Computed values of ionisation energy, band gap and electron affinity for sheets that contain platinum

For 7 sheets that contain platinum, the ionisation energy, band gap and electron affinity given below were calculated with HSE06@PBE, using GPAW 26.7.0. Structural relaxation preceded these calculations and was performed with PBE+D3(BJ).

```json
[
  {"crystal": "HfPtS4", "form": "3 layers", "ionisation energy (eV)": 6.447, "band gap (eV)": 1.50, "electron affinity (eV)": 4.9},
  {"crystal": "PtO2", "form": "parallel, O over a deeper O", "ionisation energy (eV)": 8.110, "band gap (eV)": 3.00, "electron affinity (eV)": 5.1},
  {"crystal": "PtSe2", "form": "parallel, Se over Se", "ionisation energy (eV)": 5.676, "band gap (eV)": 1.35, "electron affinity (eV)": 4.3},
  {"crystal": "PtTe2", "form": "single layer", "ionisation energy (eV)": 4.910, "band gap (eV)": 0.97, "electron affinity (eV)": 3.9},
  {"crystal": "HfPt2Se6", "form": "2 layers", "ionisation energy (eV)": 5.567, "band gap (eV)": 1.05, "electron affinity (eV)": 4.5},
  {"crystal": "PtS2", "form": "parallel, S over Pt", "ionisation energy (eV)": 6.485, "band gap (eV)": 1.98, "electron affinity (eV)": 4.5},
  {"crystal": "HfPtSe4", "form": "2 layers", "ionisation energy (eV)": 5.553, "band gap (eV)": 0.98, "electron affinity (eV)": 4.6}
]
```

The ionisation energy is highest for PtO2, at 8.110 eV, and lowest for PtTe2, at 4.910 eV. Without exception, the crystals stand in the same order whether arranged by band gap or by ionisation energy. Among the crystals, the 3 that contain selenium average 5.599 eV in ionisation energy, against 6.488 eV for the remainder.